Table of change in volume per atom, distance to the site's neighbours and maximum gap near the Fermi level for point defects in crystals that contain aluminium

For 8 point defects in crystals that contain aluminium, the table gives the change in volume per atom, distance to the site's neighbours and maximum gap near the Fermi level, all calculated in VASP at the PBE level.

```
crystal    crystal structure                      defect  change in volume (%)  mean distance to neighbours (Å)  max. gap near the Fermi level (eV)
Al2SbP                  Ima2  As-doped, cell of 32 atoms                 0.765                            2.520                               0.309
AlInCu2O4               C2/m  Ge-doped, cell of 32 atoms                 2.300                            2.001                               0.381
Al5GaAs6                  Cm                    6.67% Pb                 2.352                            2.777                               0.494
AlGaCu2O4              P-6m2                    16.7% Cd                 3.186                            2.265                               0.870
AlAs             zinc blende   S-doped, cell of 32 atoms                −0.921                            2.482                               1.368
Al3GaO6                   R3                    16.7% Sn                 7.767                            2.232                               2.527
AlGa4B3N8               Pmm2  Ge-doped, cell of 32 atoms                 0.438                            1.869                               2.538
Al5GaN6                   Cm                     5.56% O                 1.306                            1.981                               3.250
```

At 2.777 Å, the distance to the site's neighbours of Al5GaAs6 with 6.67% Pb is the largest distance to the site's neighbours here. The smallest distance to the site's neighbours is that of Ge-doped AlGa4B3N8, at 1.869 Å. On the whole, a larger distance to the site's neighbours goes along with a smaller maximum gap near the Fermi level in this table.

Compare S-doped AlAs with Ge-doped AlInCu2O4. Although the distance to the site's neighbours of S-doped AlAs is larger (2.482 Å against 2.001 Å), its maximum gap near the Fermi level is larger, at 1.368 eV against 0.381 eV. AlGaCu2O4 with 16.7% Cd and Al3GaO6 with 16.7% Sn nearly match in distance to the site's neighbours (2.265 Å and 2.232 Å), while their values of maximum gap near the Fermi level, 0.870 eV and 2.527 eV, are clearly apart.